## Calculated effective electron mass, effective hole mass and band gap for crystals of three elements

We look at 6 crystals of three elements in this table. The effective electron mass, effective hole mass and band gap were calculated with PW91, using GPAW. Before these calculations, the structures had been relaxed with PBE.

\begin{tabular}{lrrrr}
\hline
crystal & structure & electron mass (mₑ) & hole mass (mₑ) & band gap (eV) \\
\hline
CaCO3 & R-3c & 1.89 & 2.7 & 5.029 \\
Na4BrCl3 & I4/mmm & 0.38 & 1.8 & 4.730 \\
Si5SnC6 & P3m1 & 0.45 & 0.6 & 0.805 \\
Sc5InN6 & P2/m & 0.29 & 0.5 & 0.577 \\
SnPTe3 & P2\_1/c & 0.34 & 1.2 & 0.484 \\
Cd8TeSe7 & P3m1 & 0.05 & 0.2 & 0.424 \\
\hline
\end{tabular}

- Compare the band gap with the effective hole mass. On the whole, a larger band gap comes with a larger effective hole mass.
- Take Si5SnC6 and SnPTe3. The band gap of Si5SnC6 is larger, 0.805 eV against 0.484 eV. But its effective hole mass is smaller, 0.6 mₑ against 1.2 mₑ.
- The largest effective hole mass belongs to CaCO3 (2.7 mₑ). The smallest effective hole mass belongs to Cd8TeSe7 (0.2 mₑ).